# Minimum direct gaps for a set of crystals that contain gold

The entries in the table are the minimum direct gaps of 11 crystals that contain gold, computed with PBE in CP2K. Before these calculations, the structures were relaxed with a different method, PBEsol. Unlike the other columns, the mean atomic mass needs no calculation. It is fixed by the formula alone.

| crystal | structure | mean atomic mass (u) | minimum direct gap (eV) |
|---|---|---|---|
| Cs3AuTe | P6_3/mmc | 144.7 | 2.008 |
| Au2S | Pn-3m | 142.0 | 2.179 |
| Cs4Au6S5 | P31m | 124.9 | 2.301 |
| ScAuSn | half-Heusler | 120.2 | 1.446 |
| Zr2AuRhSn2 | R3m | 120.0 | 1.172 |
| AlAuAsBr | Cc | 94.7 | 1.474 |
| RbAuO2 | Cmcm | 78.6 | 1.948 |
| ScHf2AuO6 | Pmm2 | 69.5 | 1.957 |
| ScAuO2 | R-3m | 68.5 | 1.786 |
| ScAuSn2O6 | Pmm2 | 57.5 | 1.094 |
| Rb2GaAuF6 | Fm-3m | 55.2 | 0.595 |

As a rule, though not always, a crystal with a higher mean atomic mass also has a larger minimum direct gap. An exception is found in ScAuSn and ScHf2AuO6, where the crystal with the higher mean atomic mass, ScAuSn (120.2 u against 69.5 u), has the smaller minimum direct gap, 1.446 eV against 1.957 eV. The mean minimum direct gap is 1.237 eV for the 3 crystals that contain tin and 1.781 eV for all other crystals in the table.